Calculated distance to the site's neighbours, gap between filled and empty levels and change in volume per atom of selenium-doped crystals

Calculations with r2SCAN in the unnamed code gave the distance to the site's neighbours, gap between filled and empty levels and change in volume per atom of 8 selenium-doped crystals. The table below shows the results.

```
crystal      crystal structure                      defect  mean distance to neighbours (Å)  gap between filled and empty levels (eV)  change in volume (%)
CuBC4N4                  P-43m  Se-doped, cell of 40 atoms                            1.683                                       0.0                  3.88
AlCuO2                P6_3/mmc  Se-doped, cell of 32 atoms                            2.115                                       0.3                  5.34
ZnTe                    P6_422  Se-doped, cell of 24 atoms                            2.549                                       0.9                 −1.76
Ga5As4P                     Cm  Se-doped, cell of 50 atoms                            2.558                                       0.0                  1.12
ZnS                zinc blende  Se-doped, cell of 54 atoms                            2.630                                       1.5                  1.36
MgCd2Hg2Te5              I-4m2  Se-doped, cell of 30 atoms                            2.710                                       0.6                 −1.18
In2AsP                  Pmn2_1  Se-doped, cell of 32 atoms                            2.744                                       0.0                  1.21
In3SbAs2                    Pm  Se-doped, cell of 24 atoms                            2.779                                       0.0                 −0.25
```

The gap between filled and empty levels does not follow the change in volume per atom in any clear way here. The mean gap between filled and empty levels is 0.0 eV for the 3 crystals that contain arsenic. It is 0.7 eV for the rest.